Electron affinity, band gap and ionisation energy for a set of films that contain silicon

This table holds calculated electron affinity, band gap and ionisation energy for 13 films that contain silicon. The calculations used PBE+D3(BJ) and were run in VASP. All structures had first been relaxed using PBE.

```
crystal           crystal structure                     film  electron affinity (eV)  band gap (eV)  ionisation energy (eV)
Si3C(11-20)                    P3m1                    6.8 Å                   4.501            0.2                    4.69
CaAl2SiPb(11-20)               P3m1                    8.7 Å                   3.497            0.2                    3.69
SiGe2C(11-20)                  P3m1                    7.2 Å                   4.495            0.2                    4.70
Al8SiGeC4(11-20)                  –   7 Å, Ge at the surface                   3.901            0.3                    4.17
Al4SiC2(11-20)                    –   7 Å, Si at the surface                   3.846            0.3                    4.15
SiSn(100)                      Pmma          6.3 Å, H-capped                   3.388            1.3                    4.71
SnSiO4(110)                I4_1/amd                    9.3 Å                   6.136            1.7                    7.87
SiC(10-10)                 wurtzite         21.4 Å, H-capped                   2.461            2.5                    4.92
SiGeO4(001)                    P2_1                   21.4 Å                   5.523            2.5                    8.06
Si4SeO7(110)                      –  12 Å, Se at the surface                   3.888            2.7                    6.56
MgSiO3(100)                    C2/m                    5.2 Å                   3.563            2.8                    6.34
Si4SO7(110)                       –   12 Å, S at the surface                   4.030            3.1                    7.11
SiO2(110)                    rutile                   12.0 Å                   4.073            3.9                    7.98
```

Crystals with a larger band gap mostly have a higher ionisation energy as well. MgSiO3(100) and SnSiO4(110) go against this tendency. MgSiO3(100) has the larger band gap of the two (2.8 eV against 1.7 eV). Yet its ionisation energy is lower: 6.34 eV against 7.87 eV. The mean band gap is 2.8 eV for crystals that contain oxygen, of which there are 6. For the rest it is 0.7 eV.